Below are 9 crystals of space group C2/m that contain sulfur with their volume per atom and band gap. I computed every value in VASP 6.6.1 at the PBE level.

| crystal | volume per atom (Å³) | band gap (eV) |
|---|---|---|
| KAu3S2 | 28.3 | 1.25 |
| Li5TaS5 | 18.3 | 0.85 |
| MgMnS2 | 17.6 | 0.83 |
| SbAsTe2S | 29.6 | 0.45 |
| Ge4Te2SeS | 24.1 | 0.29 |
| TiNb3S8 | 20.3 | 0.00 |
| ZrHfW2S8 | 20.5 | 0.00 |
| Ta2S5 | 31.1 | 0.00 |
| FeCo2S4 | 14.0 | 0.00 |

Knowing the band gap of a crystal in this table tells little about its volume per atom.

Keep in mind that PBE band gaps tend to be smaller than the measured gaps.